Calculated transverse speed of sound and mean nearest-neighbour distance for crystals of two elements

The values in this table are transverse speed of sound and mean nearest-neighbour distance for 8 crystals of two elements, calculated in SIESTA at the RPBE level.

| crystal | transverse speed of sound (km/s) | mean nearest-neighbour distance (Å) |
|---|---|---|
| WO3 (ReO3 type) | 4.33 | 1.9210 |
| ZrO2 (I4_1/amd) | 2.89 | 2.0981 |
| WS3 (ReO3 type) | 3.09 | 2.3601 |
| GaAs (Pa-3) | 2.72 | 2.4897 |
| CdSe (zinc blende) | 1.66 | 2.7079 |
| GaAs (rock salt) | 1.84 | 2.7428 |
| CoAg (WC type) | 2.14 | 2.7553 |
| ZrTa (Cmmm) | 1.72 | 2.9679 |

The transverse speed of sound is highest for WO3, with 4.33 km/s, and lowest for CdSe, with 1.66 km/s. In most cases, a crystal whose transverse speed of sound is higher has a mean nearest-neighbour distance that is smaller. CoAg and CdSe are a case where the trend breaks. Although CoAg has the higher transverse speed of sound, at 2.14 km/s versus 1.66 km/s, its mean nearest-neighbour distance is larger, at 2.7553 Å versus 2.7079 Å.